# Results for crystals of three elements: mean nearest-neighbour distance, density, formation energy and effective electron mass

The table below lists the mean nearest-neighbour distance, density, formation energy and effective electron mass of 13 crystals of three elements, all calculated with r2SCAN in the unnamed code.

\begin{tabular}{lrrrr}
\hline
crystal & mean nearest-neighbour distance (Å) & density (g/cm³) & formation energy (eV/atom) & electron mass (mₑ) \\
\hline
HgPbS2 (I4/mcm) & 2.7490 & 8.499 & -0.310 & 0.37 \\
CaPbO3 (R-3) & 2.1829 & 6.783 & -1.967 & 0.38 \\
HgPbTe2 (R3m) & 2.9212 & 6.654 & -0.217 & 0.12 \\
AlIn3N4 (P3m1) & 2.0511 & 6.217 & -0.386 & 0.09 \\
ZrCoO3 (R-3) & 2.0410 & 5.689 & -2.581 & 2.32 \\
HfTi3O8 (C222) & 1.9405 & 5.168 & -3.424 & 0.73 \\
Sc3InO6 (R3) & 2.0706 & 4.803 & -3.323 & 0.61 \\
NbGaBr6 (R-3) & 2.5972 & 4.211 & -1.023 & 0.54 \\
GeSnO4 (Pc) & 1.8107 & 4.190 & -1.585 & 0.47 \\
Ca2GeO4 (P2\_1/c) & 1.9111 & 3.609 & -2.765 & 0.45 \\
Na3Ag2Cl5 (Immm) & 2.7845 & 3.535 & -1.514 & 0.39 \\
AlGa2P3 (P3m1) & 2.3622 & 3.525 & -0.600 & 0.38 \\
CsK3F4 (Pm-3m) & 2.7803 & 3.150 & -2.853 & 0.52 \\
\hline
\end{tabular}

The effective electron mass was largest for ZrCoO3 (2.32 mₑ) and smallest for AlIn3N4 (0.09 mₑ). The table showed a tendency for the formation energy to be lower in crystals whose effective electron mass was larger.

NbGaBr6 and CaPbO3 were one exception. Although NbGaBr6 had the larger effective electron mass (0.54 mₑ, against 0.38 mₑ for CaPbO3), its formation energy of −1.023 eV/atom was higher than the −1.967 eV/atom of CaPbO3. Another exception was found for ZrCoO3 and Sc3InO6. ZrCoO3 showed a larger effective electron mass than Sc3InO6, 2.32 mₑ against 0.61 mₑ, while its formation energy was higher, −2.581 eV/atom against −3.323 eV/atom. The mean effective electron mass was 0.83 mₑ among the 6 crystals that contain oxygen and 0.34 mₑ among the rest.